# Table of ionisation energy, electron affinity and band gap for films that contain tellurium

All entries in the table come from PBEsol calculations in CP2K 2026.2 and give the ionisation energy, electron affinity and band gap of 12 films that contain tellurium. The structures had been relaxed with r2SCAN before these calculations.

```
crystal	crystal structure	film	ionisation energy (eV)	electron affinity (eV)	band gap (eV)
BaTeO3(001)	P2_1/m	20.3 Å	5.039	2.433	2.61
MgZnTe2(11-20)	P3m1	4.4 Å	5.877	2.981	2.90
MgCdTe2(11-20)	R3m	4.6 Å	5.735	3.234	2.50
Bi2TeO2(101)	I4/mmm	7.6 Å	4.196	3.281	0.92
Zn3TeSeS(100)	Imm2	4.0 Å	5.212	3.333	1.88
CdPb4Te5(110)	I4/m	7.1 Å	4.336	3.449	0.89
CdTe(10-10)	wurtzite	4.0 Å	5.392	3.592	1.80
BaMo3Te3(0001)	P6_3/m	4.6 Å	4.673	3.823	0.85
Ge2Sb2Te5(010)	Cm	6.0 Å	4.665	3.882	0.78
Pb6Te5Se(10-10)	P-3m1	3.9 Å	4.473	4.048	0.43
HfTe2(001)	Fd-3m	5.6 Å	5.096	4.635	0.46
ZnCd2Hg3Te3S3(010)	Cm	19.5 Å	5.118	4.971	0.15
```

Across the table, a larger band gap generally occurs with a smaller electron affinity. Compared with BaTeO3(001), MgZnTe2(11-20) has a larger band gap (2.90 eV versus 2.61 eV) and yet a larger electron affinity (2.981 eV versus 2.433 eV). The largest band gap in the table belongs to MgZnTe2(11-20) (2.90 eV), the smallest band gap to ZnCd2Hg3Te3S3(010) (0.15 eV).